# Tabulated band gaps for crystals of space group R-3

Here we turn to 6 crystals of space group R-3. Their band gaps, as listed in the table, come from calculations with LDA performed in VASP 6.6.1. The structures used here are those obtained from a preceding relaxation with HSE06. Unlike the other columns, the mean atomic mass requires no calculation, since it is fixed by the formula.

| crystal | mean atomic mass (u) | band gap (eV) |
|---|---|---|
| ZnSnO3 | 46.4 | 1.569 |
| CoSnO3 | 45.1 | 0.000 |
| MnSnO3 | 44.3 | 0.000 |
| CaSnO3 | 41.4 | 3.132 |
| MgSnO3 | 38.2 | 2.862 |
| ZnSiO3 | 28.3 | 3.929 |

A larger band gap generally goes along with a lower mean atomic mass in this table. Counter to this trend, the band gap of ZnSnO3 (1.569 eV) is larger than that of MnSnO3 (0.000 eV), and yet the mean atomic mass of ZnSnO3 (46.4 u) is higher than that of MnSnO3 (44.3 u).

Measured band gaps are usually larger than those obtained with LDA.